## Minimum direct gaps in a set of crystals that contain niobium

What follows is a table of minimum direct gaps for 13 crystals that contain niobium, computed with PBE in CP2K. For the structures themselves, a prior relaxation with PBEsol was used. Unlike the other columns, the mean atomic mass follows from the formula alone.

```json
[
  {"crystal": "YNbO4 (P2/c)", "minimum direct gap (eV)": 3.7, "mean atomic mass (u)": 40.97},
  {"crystal": "La3Y3TaNbSe14 (P1)", "minimum direct gap (eV)": 0.7, "mean atomic mass (u)": 93.77},
  {"crystal": "Nb2AuBiO6 (Pmm2)", "minimum direct gap (eV)": 0.8, "mean atomic mass (u)": 68.78},
  {"crystal": "NbAlO4 (C2/m)", "minimum direct gap (eV)": 3.8, "mean atomic mass (u)": 30.65},
  {"crystal": "NaNbO3 (R3m)", "minimum direct gap (eV)": 3.3, "mean atomic mass (u)": 32.78},
  {"crystal": "Li2NbSbO6 (R3)", "minimum direct gap (eV)": 3.1, "mean atomic mass (u)": 32.45},
  {"crystal": "MgNb2O6 (Pbcn)", "minimum direct gap (eV)": 3.7, "mean atomic mass (u)": 34.01},
  {"crystal": "NbNO (P2_1/c)", "minimum direct gap (eV)": 1.8, "mean atomic mass (u)": 40.97},
  {"crystal": "Li2NbSbO6 (R-3)", "minimum direct gap (eV)": 3.2, "mean atomic mass (u)": 32.45},
  {"crystal": "La3Y3TaNbO14 (P1)", "minimum direct gap (eV)": 3.3, "mean atomic mass (u)": 53.70},
  {"crystal": "TaNbSb2O10 (Pm)", "minimum direct gap (eV)": 1.7, "mean atomic mass (u)": 48.38},
  {"crystal": "Ba2NbBiO6 (Pmm2)", "minimum direct gap (eV)": 2.2, "mean atomic mass (u)": 67.25},
  {"crystal": "Sr2NbBiO6 (Pmm2)", "minimum direct gap (eV)": 2.0, "mean atomic mass (u)": 57.31}
]
```

Mostly, the crystals with a higher mean atomic mass show a smaller minimum direct gap. YNbO4 goes against this: its mean atomic mass is higher than that of Li2NbSbO6 (R3) (40.97 u against 32.45 u), yet its minimum direct gap is larger, 3.7 eV against 3.1 eV.